For 8 crystals that contain magnesium, the volume per atom, maximum zone-centre phonon frequency without LO shift and minimum optical phonon frequency were calculated with SevenNet-l3i5 using SevenNet 0.13.0, and the results are given in the table.

| crystal | volume per atom (Å³) | max. phonon at Γ, no LO shift (cm⁻¹) | min. optical phonon at Γ (cm⁻¹) |
|---|---|---|---|
| Mg2Cu3O5 (C2/m) | 9.962 | 551.0 | 106.4 |
| MgGeO2 (R-3m) | 11.519 | 506.1 | −78.7 |
| MgPb2SeS2 (P-3m1) | 24.851 | 237.3 | 40.3 |
| Mg3CdNi2Te6 (Pm) | 29.997 | 268.7 | 26.6 |
| MgZn2CdO4 (Pm) | 13.440 | 530.4 | 72.7 |
| Mg3ZnSi2O8 (Pmc2_1) | 10.772 | 940.3 | 56.0 |
| Mg11Co2 (I-43m) | 19.503 | 332.9 | 69.9 |
| MgHfAl2O6 (Imm2) | 9.731 | 725.3 | −105.7 |

Crystals with a larger volume per atom tend to have a lower maximum zone-centre phonon frequency without LO shift. The tendency does not hold for Mg3CdNi2Te6 and MgPb2SeS2. With a volume per atom of 29.997 Å³, Mg3CdNi2Te6 exceeds MgPb2SeS2 (24.851 Å³), but its maximum zone-centre phonon frequency without LO shift, 268.7 cm⁻¹, is higher than that of MgPb2SeS2, 237.3 cm⁻¹. The largest volume per atom in the table is found for Mg3CdNi2Te6 (29.997 Å³), and the smallest volume per atom for MgHfAl2O6 (9.731 Å³). For the remaining crystals the mean volume per atom is 24.784 Å³, whereas for the 5 crystals that contain oxygen it is 11.085 Å³. By convention, imaginary phonon frequencies are reported here with a negative sign. Any such value means that the structure is not stable in this form. Calculations of this kind do not show whether all of these crystals can be made, and some of them exist only on paper.